This table lists the effective electron mass and volume per atom of 11 crystals that contain aluminium. The values were calculated with PBE+D3(BJ) in GPAW 26.7.0. The mean atomic mass is not a calculated result. It follows directly from the chemical formula.

```
crystal                electron mass (mₑ)  mean atomic mass (u)  volume per atom (Å³)
Al7GaTe3Se3S2 (Pm)                   0.60                  58.9                25.829
AlCuCl4 (P2/m)                       0.47                  38.7                20.697
AlGa2As3 (P3m1)                      0.05                  65.2                23.051
Al3Ga5S8 (P3m1)                      0.67                  42.9                21.587
Al6Ga2Te2Se3S3 (P3m1)                0.56                  55.6                24.680
AlCuBr2Cl2 (Cm)                      0.40                  53.5                23.230
Al4Ga2SbAs4P (C222)                  0.15                  58.3                23.418
AlAuSe2 (Pmn2_1)                     0.42                  95.5                23.277
ZnAl2SiO6 (P-3m1)                    0.44                  24.3                10.367
AlCuCl2F2 (P4mm)                     0.34                  33.2                17.010
AlB3N4 (Pmm2)                        0.85                  14.4                 9.844
```

- The volume per atom ranges from 9.844 Å³ for AlB3N4 to 25.829 Å³ for Al7GaTe3Se3S2.
- Crystals with a larger volume per atom tend to have a higher mean atomic mass as well. This is a general trend and not a strict rule.
- The trend does not hold for Al6Ga2Te2Se3S3 and AlGa2As3. Al6Ga2Te2Se3S3 has a volume per atom of 24.680 Å³, while AlGa2As3 has 23.051 Å³. However, Al6Ga2Te2Se3S3 has a mean atomic mass of 55.6 u, which is lower than the 65.2 u of AlGa2As3.
- In volume per atom, Al4Ga2SbAs4P and AlAuSe2 are very close, at 23.418 Å³ and 23.277 Å³. In mean atomic mass, they are far apart, at 58.3 u and 95.5 u.

These results do not prove that the crystals can be made. Some of the crystals exist only on paper.